## A survey of volume per atom and density in crystals of space group P2/m that contain fluorine

Listed below are 7 crystals of space group P2/m that contain fluorine together with their volume per atom and density, as calculated with SevenNet-l3i5 in SevenNet 0.13.0.

| crystal | volume per atom (Å³) | density (g/cm³) |
|---|---|---|
| NaLi2F3 | 10.1 | 2.6 |
| Mg3CdF8 | 12.5 | 3.7 |
| Mg3HgF8 | 12.7 | 4.6 |
| LuScF6 | 13.2 | 5.3 |
| LuYF6 | 14.5 | 5.4 |
| Ag4OF | 15.3 | 8.5 |
| LaLuF6 | 15.9 | 5.6 |

The density spans a range from 2.6 g/cm³ for NaLi2F3 to 8.5 g/cm³ for Ag4OF. The volume per atom and the density broadly go together: where the volume per atom is larger, the density is usually higher as well.

A counterexample is provided by LaLuF6 and Ag4OF. With a volume per atom of 15.9 Å³, LaLuF6 lies above Ag4OF at 15.3 Å³, but its density, at 5.6 g/cm³, is lower than the 8.5 g/cm³ found for Ag4OF. In g/cm³, the density is 1.6605 times the mean atomic mass in u divided by the volume per atom in Å³.